This table covers 8 films that contain lead. Its columns hold the mean nearest-neighbour distance and work function, which we obtain from LDA calculations in GPAW.

```
crystal	crystal structure	film	mean nearest-neighbour distance (Å)	work function (eV)
Na3Pb2(010)	Cmmm	10.6 Å	3.19	3.23
BaPb3(0001)	R-3m	22.6 Å	3.32	3.42
Tl3Pb(0001)	P6_3/mmc	11.2 Å	3.32	4.04
Tl3CdPb2(11-20)	–	10 Å, Cd at the surface	3.16	4.16
Pb3SeS2(11-20)	P-3m1	6.3 Å	2.86	4.40
Pt4Si2GePb(100)	–	7 Å, Pb at the surface	2.42	4.67
TaPbSe2(11-20)	P-6m2	5.1 Å	2.62	4.69
Cd2Pb3S5(001)	–	15 Å, Cd at the surface	2.72	5.27
```

We find the largest work function for Cd2Pb3S5(001), at 5.27 eV, and the smallest work function for Na3Pb2(010), at 3.23 eV. Crystals with a larger work function mostly have a smaller mean nearest-neighbour distance. The tendency fails for Cd2Pb3S5(001) against Pt4Si2GePb(100): the work function of Cd2Pb3S5(001) is larger (5.27 eV versus 4.67 eV), and still its mean nearest-neighbour distance is larger (2.72 Å versus 2.42 Å).